**Computed maximum shift of a host atom and defect formation energy for point defects in crystals that contain nitrogen**

Listed below are the maximum shift of a host atom and defect formation energy of 10 point defects in crystals that contain nitrogen, as calculated with MACE-MPA-0 in MACE 0.3.16.

```
crystal	crystal structure	defect	max. shift of a host atom (Å)	defect formation energy (eV)
VAlHN2	P-6m2	V-on-Al antisite, +2% biaxial strain in the (0001) plane, cell of 35 atoms	0.173	-0.25
Ga2PN	P3m1	P-on-N antisite, −4.5% biaxial strain in the (0001) plane, cell of 36 atoms	0.339	-0.04
ZrTiN2	R-3m	O interstitial, cell of 29 atoms	0.286	0.20
Y2Sc3N5	C2/m	Y-on-Sc antisite (site 2 of 2), cell of 30 atoms	0.069	0.52
WMoN2	P6_3/mmc	Mo vacancy, cell of 31 atoms	0.103	0.68
NbN	WC type	N vacancy, cell of 53 atoms	0.015	1.16
Al2GaBP3N	Amm2	Ga vacancy, cell of 31 atoms	0.557	2.03
HfWN2	P-6m2	N vacancy, cell of 35 atoms	0.100	2.03
Sc2GaN3	P3m1	Ga-on-Sc antisite (site 2 of 4), cell of 36 atoms	0.102	2.71
Al3GaAs2N2	R3m	As-on-Al antisite (site 3 of 3), cell of 32 atoms	0.284	3.58
```

The defect formation energy and the maximum shift of a host atom do not appear to be related in any systematic way here. The defect formation energy is highest for the As-on-Al antisite in Al3GaAs2N2 (3.58 eV) and lowest for the V-on-Al antisite in VAlHN2 (-0.25 eV).

All defects considered are neutral. Their energies are given for atoms exchanged with the pure elements.